The following 9 crystals of space group I4/m were calculated with PET-OMAD-S in UPET, and the table reports their elastic constant C33 and Young's modulus.

\begin{tabular}{lrr}
\hline
crystal & C33 (GPa) & Young's modulus (GPa) \\
\hline
Nb4C5 & 603.88 & 405 \\
Ni4Mo & 309.06 & 246 \\
Y5AuTe4 & 160.46 & 73 \\
Re5As4 & 272.07 & 145 \\
ScAg4 & 136.23 & 111 \\
Ba2CaMoO6 & 221.82 & 134 \\
Ti5S4 & 196.15 & 151 \\
Li4WO4 & 260.29 & 180 \\
Mg5TeS4 & 124.18 & 108 \\
\hline
\end{tabular}

Crystals with a higher elastic constant C33 tend to have a higher Young's modulus as well, although the trend is not without exceptions. One departure concerns Y5AuTe4 and ScAg4. The elastic constant C33 is 160.46 GPa for Y5AuTe4 and 136.23 GPa for ScAg4, while the Young's modulus is 73 GPa and 111 GPa respectively, so the Young's modulus of Y5AuTe4 is lower despite the higher elastic constant C33. The elastic constants C33 range from 124.18 GPa for Mg5TeS4 to 603.88 GPa for Nb4C5.